Calculated formation energy, minimum direct gap and mean nearest-neighbour distance are given for 17 crystals that contain selenium, using PBEsol as implemented in the unnamed plane-wave code. Calculations of this kind do not show whether all of these crystals can be made, and some exist only on paper.

```
crystal             formation energy (eV/atom)  minimum direct gap (eV)  mean nearest-neighbour distance (Å)
Be4PbSe4S (Imm2)                        -0.646                     0.92                                 2.27
Li2Al2SeS3 (C2)                         -1.231                     3.20                                 2.32
RuPSe (P2_1/c)                          -0.539                     0.91                                 2.38
Mg3Zn3Se2S4 (P3m1)                      -1.061                     1.70                                 2.39
Na2Al2SeS3 (C2)                         -1.167                     3.23                                 2.40
CdAg2SiSe4 (I-42m)                      -0.316                     0.33                                 2.42
BeCdHgSe3 (P3m1)                        -0.417                     0.21                                 2.42
ZnSe (R3m)                              -0.667                     1.26                                 2.44
Sr2Li2SeSF2 (P4mm)                      -2.519                     3.25                                 2.46
Zn2HgSe3 (P1)                           -0.388                     0.55                                 2.47
Mg2ZnCdSe4 (P3m1)                       -0.900                     1.26                                 2.53
Cd4SeS3 (Pmm2)                          -0.622                     0.80                                 2.54
SnSeS (Imma)                            -0.392                     0.27                                 2.62
BaAgSeF (P4/nmm)                        -2.067                     1.27                                 2.68
ZnCd4Te4Se (I-4m2)                      -0.409                     0.59                                 2.71
Ge2PbTe2Se (P1)                         -0.206                     0.58                                 2.75
Pb8Te4Se3S (C2/m)                       -0.450                     0.40                                 3.07
```

Crystals with a larger minimum direct gap tend to have a lower formation energy. An exception is Ge2PbTe2Se, whose minimum direct gap of 0.58 eV exceeds that of BeCdHgSe3 (0.21 eV), yet whose formation energy (-0.206 eV/atom) is higher than that of BeCdHgSe3 (-0.417 eV/atom). Nearly the same minimum direct gap (3.20 eV, 3.25 eV) does not imply similar formation energy, as Li2Al2SeS3 (-1.231 eV/atom) and Sr2Li2SeSF2 (-2.519 eV/atom) show.